# A table of minimum direct gap and mean nearest-neighbour distance for films that contain arsenic

Here are 16 films that contain arsenic, each with its minimum direct gap and mean nearest-neighbour distance as calculated with PBEsol in Quantum ESPRESSO.

```
crystal             crystal structure                     film  minimum direct gap (eV)  mean nearest-neighbour distance (Å)
Ga2InAs3(110)                  Cmc2_1                    4.0 Å                     1.99                                 2.43
GaIn2AsP2(11-20)                 P3m1                    4.1 Å                     1.86                                 2.42
In3As2P(11-20)                   P3m1                    4.3 Å                     1.65                                 2.54
AlAs(11-20)                  wurtzite                   14.0 Å                     1.63                                 2.44
Ga2In2SbAs3(010)                   Cm                    4.2 Å                     1.56                                 2.49
Ga5As2P3(110)                       –  10 Å, As at the surface                     1.45                                 2.35
B5Sb2AsP2(11-20)                  R3m                    3.4 Å                     1.32                                 1.95
Al3SbAs2(010)                    Imm2                   18.6 Å                     1.03                                 2.49
Sr3As4(010)                      Fdd2                    8.9 Å                     0.73                                 2.75
AlIn5As6(010)                      Cm                    6.4 Å                     0.73                                 2.57
In2AsN(11-20)                    P3m1                    5.8 Å                     0.62                                 2.24
Ga2AsP(11-20)                     R3m                    5.9 Å                     0.50                                 2.37
Ga2In2AsPN2(11-20)                  –    7 Å, P at the surface                     0.46                                 2.15
K5Sr2As3(100)                  I4/mmm                    5.4 Å                     0.40                                 3.18
Al2AsP(11-20)                     R3m                    5.9 Å                     0.26                                 2.37
PdAs2O6(11-20)                  P-31m                    9.8 Å                     0.22                                 1.85
```

In this set, the minimum direct gap and the mean nearest-neighbour distance seem to vary independently of each other. The mean nearest-neighbour distance is largest for K5Sr2As3(100) (3.18 Å) and smallest for PdAs2O6(11-20) (1.85 Å).